## Worked example with point defects in crystals that contain zinc and their change in volume per atom and distance to the site's neighbours

For this exercise we took 11 point defects in crystals that contain zinc and calculated their change in volume per atom and distance to the site's neighbours with PBEsol, using Quantum ESPRESSO. The results are in the table.

```
crystal,crystal structure,defect,change in volume (%),mean distance to neighbours (Å)
MgZnO2,Pmn2_1,"12.5% Al, +2% biaxial strain in the (001) plane",0.53,1.813
ZnO,Imm2,"6.25% N, −4.5% biaxial strain in the (110) plane",-0.11,1.902
ZnGeN2,R3m,"C-doped, −0.8% biaxial strain in the (0001) plane, cell of 28 atoms",0.52,1.914
Sc2ZnO4,R3m,"Ti-doped, cell of 28 atoms",-0.86,2.089
HfZnCu2S4,I-4,"Co-doped, cell of 32 atoms",-0.56,2.238
ZnHgSeS,P3m1,"Al-doped, cell of 36 atoms",1.22,2.366
HfZn2O4,spinel,"P-doped, cell of 28 atoms",3.25,2.462
ZnIn2S4,I-4,10% Sn,0.86,2.557
ZnCu,R-3m,"Mg-doped, cell of 32 atoms",0.99,2.637
V4Zn5,I4/mmm,6.67% In,2.12,2.698
MgZnSe2,P3m1,16.7% Sb,2.85,2.754
```

As a rule, a larger distance to the site's neighbours went along with a larger change in volume per atom in this table. The rule was a tendency, and it had exceptions. The trend breaks for Ti-doped Sc2ZnO4 and MgZnO2 with 12.5% Al. Although the distance to the site's neighbours of Ti-doped Sc2ZnO4 is larger (2.089 Å, compared with 1.813 Å for MgZnO2 with 12.5% Al), the change in volume per atom of Ti-doped Sc2ZnO4 is smaller (-0.86 %, compared with 0.53 %). We found a further exception when we compared Co-doped HfZnCu2S4 with C-doped ZnGeN2. The distance to the site's neighbours of Co-doped HfZnCu2S4 was larger, at 2.238 Å against 1.914 Å, while its change in volume per atom was smaller, at -0.56 % against 0.52 %.